The table below lists density and volume per atom for 7 crystals that contain gold. All values were calculated at the r2SCAN level with the unnamed code.

```
crystal                density (g/cm³)  volume per atom (Å³)
YAuS2 (P3m1)                      5.95                  24.4
AlAuSe2 (I-42d)                   6.55                  24.2
Na4AgAu3Te2Se2 (Fmm2)             7.12                  23.4
YAuO2 (R-3m)                      8.00                  16.5
Al8Ag3Au4Pt (P1)                  9.37                  16.9
AlCu2Au (Heusler)                10.63                  13.7
Au2Pb (I4_1/amd)                 15.35                  21.7
```

The volume per atom and the density broadly move in opposite directions: a larger volume per atom usually comes with a lower density. Au2Pb and YAuO2 do not follow this tendency. Au2Pb has the larger volume per atom (21.7 Å³ against 16.5 Å³), but its density (15.35 g/cm³) is higher than that of YAuO2 (8.00 g/cm³). The mean atomic mass of Au2Pb is 200 u, against 79 u for YAuO2. This outweighs the larger volume per atom of Au2Pb, so Au2Pb is the denser of the two, density being mean atomic mass over volume per atom. The volume per atom ranges from 13.7 Å³ for AlCu2Au to 24.4 Å³ for YAuS2.